**Crystals of three elements and their calculated effective hole mass and band gap**

The effective hole mass and band gap of 11 crystals of three elements are listed in the table below. All values were calculated at the optB88-vdW level with CP2K 2026.2. The crystal structures had been relaxed beforehand with PBE.

```
crystal,hole mass (mₑ),band gap (eV)
Al5AgS8 (F-43m),1.074,1.312
Mg2Pb3Se5 (I4/mmm),0.209,0.696
Cd4PbSe5 (Imm2),2.094,1.105
Si4SnC5 (P3m1),0.607,1.199
CsAu2Br3 (Cmcm),1.087,1.286
BaClF (P4/nmm),1.705,5.431
ZrTiO4 (Pmn2_1),2.043,2.101
CsAu2I3 (Cmcm),1.354,1.409
Cd4SeS3 (P3m1),0.285,0.628
Al3InAs4 (R3m),0.182,0.771
Zr3Sn3N8 (Imm2),0.725,0.943
```

A larger band gap is generally accompanied by a larger effective hole mass, although the trend is not strict. Contrary to this tendency, Al5AgS8 has a larger band gap than Cd4PbSe5 (1.312 eV against 1.105 eV), while its effective hole mass is smaller (1.074 mₑ against 2.094 mₑ). The smallest effective hole mass is obtained for Al3InAs4, with 0.182 mₑ, and the largest for Cd4PbSe5, with 2.094 mₑ.